**Degree of spin polarisation near the Fermi level and maximum atomic spin moment across crystals that contain neodymium**

The numbers in this table are calculated, not measured: degree of spin polarisation near the Fermi level and maximum atomic spin moment for 8 crystals that contain neodymium, from r2SCAN+rVV10 runs in VASP. Structures come from an earlier relaxation with PBEsol. The mean atomic mass is not a calculated result. It follows directly from the formula.

| crystal | structure | degree of spin polarisation (%) | mean atomic mass (u) | max. spin moment of an atom (μB) |
|---|---|---|---|---|
| Nd2CrFeO6 | P4/mmm | 80.79 | 49.23 | 3.7 |
| NdIrO3 | cubic perovskite | 76.22 | 76.89 | 3.1 |
| NdCrO3 | cubic perovskite | 100.00 | 48.85 | 2.9 |
| CaNdV2O5 | P4/mmm | 83.98 | 40.69 | 2.8 |
| SrNdV2O5 | P4/mmm | 83.06 | 45.97 | 2.8 |
| BaNdV2O5 | P4/mmm | 78.79 | 51.49 | 2.8 |
| NdV2PbO5 | P4/mmm | 81.41 | 59.26 | 2.8 |
| Nd2CuO4 | I4/mmm | 81.14 | 59.43 | 2.6 |

Of all crystals in the table, NdCrO3 has the highest degree of spin polarisation near the Fermi level (100.00 %) and NdIrO3 the lowest degree of spin polarisation near the Fermi level (76.22 %). Mean atomic mass and degree of spin polarisation near the Fermi level tend to move in opposite directions here: where the mean atomic mass is higher, the degree of spin polarisation near the Fermi level is mostly lower. Compare NdV2PbO5 with Nd2CrFeO6: mean atomic mass is 59.26 u and 49.23 u, degree of spin polarisation near the Fermi level is 81.41 % and 80.79 %. So NdV2PbO5 has the higher mean atomic mass but the higher degree of spin polarisation near the Fermi level. Same story for Nd2CuO4 versus BaNdV2O5. The mean atomic mass of Nd2CuO4 is higher, 59.43 u compared with 51.49 u, but its degree of spin polarisation near the Fermi level is higher, at 81.14 % against 78.79 % for BaNdV2O5. One caveat: calculations of this type can't tell whether all of these crystals can be made, and some are only on paper.